### Computed density of states near the Fermi level, maximum shift of a host atom and defect formation energy for silicon vacancies in crystals that contain silicon

For 12 silicon vacancies in crystals that contain silicon, the table lists density of states near the Fermi level, maximum shift of a host atom and defect formation energy. These are calculated values, obtained with r2SCAN in VASP.

| crystal | crystal structure | defect | DOS within 0.4 eV of the Fermi level (states/eV per atom) | max. shift of a host atom (Å) | defect formation energy (eV) |
|---|---|---|---|---|---|
| Ir2RuSi6 | P-3m1 | Si vacancy (next to 1 Ir, 3 Ru and 6 Si), cell of 35 atoms | 0.399 | 0.23 | 0.910 |
| Mo3Si | Pm-3n | Si vacancy, cell of 31 atoms | 0.458 | 0.03 | 3.566 |
| TiSi | Cmmm | Si vacancy, cell of 31 atoms | 0.621 | 0.05 | 0.880 |
| Si11C | Pm | Si vacancy (site 8 of 11), cell of 23 atoms | 0.055 | 0.71 | 2.268 |
| ZrSi | Pnma | Si vacancy, cell of 31 atoms | 0.427 | 0.08 | 0.956 |
| MoSi3C4 | P3m1 | Si vacancy (site 3 of 3), cell of 31 atoms | 0.256 | 0.22 | 5.519 |
| Si5GeC4 | Cm | Si vacancy (site 3 of 5), cell of 29 atoms | 0.200 | 0.37 | 4.668 |
| Hf3TaSi8 | C222 | Si vacancy (next to 4 Hf, 9 Si and 1 Ta), cell of 23 atoms | 0.328 | 0.09 | 2.116 |
| ZrTi3Si8 | Amm2 | Si vacancy (next to 6 Si, 4 Ti and 2 Zr), cell of 35 atoms | 0.285 | 0.22 | 0.894 |
| HfTa2Si6 | C222 | Si vacancy (10-fold site), cell of 35 atoms | 0.292 | 0.16 | 2.590 |
| Pd6Si2Ge | P-62m | Si vacancy, cell of 26 atoms | 0.327 | 1.71 | 1.609 |
| Si2Ge3Sn | P3m1 | Si vacancy (site 2 of 2), cell of 23 atoms | 0.177 | 0.34 | 2.509 |

There is a general tendency for the density of states near the Fermi level to be lower where the maximum shift of a host atom is larger. Take the Si vacancy in Ir2RuSi6 and the Si vacancy in HfTa2Si6, which do not fit: the maximum shift of a host atom of the Si vacancy in Ir2RuSi6 is larger (0.23 Å, against 0.16 Å for the Si vacancy in HfTa2Si6), whilst its density of states near the Fermi level is higher (0.399 states/eV per atom, against 0.292 states/eV per atom). Split the table into the 3 crystals that contain germanium and the rest, and the mean maximum shift of a host atom is 0.81 Å in the first group and 0.20 Å in the second. Of all the crystals here, the Si vacancy in Pd6Si2Ge has the largest maximum shift of a host atom (1.71 Å) and the Si vacancy in Mo3Si the smallest (0.03 Å). All defects here are neutral, with energies given for exchange of atoms with the pure elements.